Crystals that contain magnesium: Young's modulus, density and volume per atom

Here are 16 crystals that contain magnesium. The columns show Young's modulus, density and volume per atom. These are calculated values. The method is PET-OMat-S, and the program is UPET. One column is not computed: the mean atomic mass. It is taken from the formula.

```
crystal              mean atomic mass (u)  Young's modulus (GPa)  density (g/cm³)  volume per atom (Å³)
Ca2Mg2As2IBr (Pmm2)                    61                  16.55              2.8                 35.42
MgCdS2 (P-4m2)                         50                  49.73              3.4                 24.58
MgMnO2 (P3m1)                          28                  98.36              3.5                 13.25
Mg2Cd2TeS3 (P3m1)                      62                  41.67              3.8                 26.95
MgZn7Si4 (P-43m)                       50                  54.57              4.6                 17.72
Li2MgBi (P4/mmm)                       62                  56.72              4.8                 21.22
Mg3Fe3As4 (P-43m)                      54                  70.17              4.8                 18.52
MgZn3Cd3Se7 (R3m)                      79                  50.95              4.9                 26.73
MgCdHg2Te3S (Aem2)                    119                  35.54              5.9                 33.28
La3Mg3GaTl2 (P-6)                     108                  71.15              6.4                 27.78
MgScBiSb (P4/nmm)                     100                  58.53              6.6                 25.32
MgCd3 (P-6m2)                          90                  20.61              6.7                 22.27
MgZrInNi2 (Cmmm)                       70                 109.72              6.8                 16.99
MgGaNi2 (Heusler)                      53                  97.39              6.8                 12.91
MgMn6Ge5Sn (P-6m2)                     64                 167.92              7.2                 14.80
MgScTlAg (F-43m)                       95                  69.35              7.5                 21.02
```

The volume per atom and the Young's modulus tend to move in opposite directions. A larger volume per atom usually comes with a lower Young's modulus. La3Mg3GaTl2 and MgZn7Si4 break this trend. La3Mg3GaTl2 has the larger volume per atom of the two, 27.78 Å³ against 17.72 Å³. Yet its Young's modulus is higher: 71.15 GPa against 54.57 GPa.